The minimum direct gaps given here for 7 crystals that contain tin were calculated, with GLLB-SC as the method and GPAW as the code. The relaxation of the structures was carried out with PBEsol, before the calculations reported here. Unlike the other columns, the mean atomic mass is simply worked out from the formula.

| crystal | structure | minimum direct gap (eV) | mean atomic mass (u) |
|---|---|---|---|
| Ge2SnO6 | C222 | 5.3 | 40.0 |
| CaSnO3 | cubic perovskite | 4.8 | 41.4 |
| Ga2SnO4 | Ama2 | 4.8 | 46.0 |
| HfSnPb2O6 | Pmm2 | 4.3 | 80.8 |
| SiSn3O8 | P2 | 3.9 | 42.7 |
| CdSnO3 | Pnma | 2.7 | 55.8 |
| Ti4PdPt3Sn4 | P-43m | 0.9 | 113.2 |

The largest minimum direct gap belongs to Ge2SnO6, at 5.3 eV. The smallest belongs to Ti4PdPt3Sn4, at 0.9 eV. As a rule, the minimum direct gap tends to be smaller where the mean atomic mass is higher. An example that does not fit is Ga2SnO4, whose mean atomic mass (46.0 u) is higher than that of SiSn3O8 (42.7 u), although its minimum direct gap (4.8 eV) is larger than that of SiSn3O8 (3.9 eV).